This table covers 9 crystals that contain caesium. Their band gap and mean nearest-neighbour distance were calculated in VASP at the PBE level.

| crystal | band gap (eV) | mean nearest-neighbour distance (Å) |
|---|---|---|
| Cs3ScV2O8 (P-3m1) | 3.04 | 2.06 |
| CsLaTi2O6 (P4/mmm) | 1.60 | 2.15 |
| Cs2RbGaF6 (Fm-3m) | 5.91 | 2.30 |
| Cs2NaMoF6 (Fm-3m) | 2.13 | 2.34 |
| Cs2ZrCl2F4 (P4/mmm) | 0.00 | 2.56 |
| Cs2NiPd2Se4 (Fmmm) | 0.76 | 2.70 |
| Cs3Sb2Cl9 (P321) | 2.41 | 2.87 |
| CsP2 (cubic Laves) | 0.00 | 3.13 |
| CsTlIBr2 (P4/mmm) | 0.00 | 3.24 |

Across the table, band gap and mean nearest-neighbour distance mostly move in opposite directions, a larger band gap usually meaning a smaller mean nearest-neighbour distance. Cs3Sb2Cl9 runs against this trend: its band gap is larger than that of CsLaTi2O6 (2.41 eV against 1.60 eV), yet its mean nearest-neighbour distance, at 2.87 Å, is larger than the 2.15 Å of CsLaTi2O6. Whether every one of these crystals can actually be made is not settled by such calculations. Some of them exist only on paper.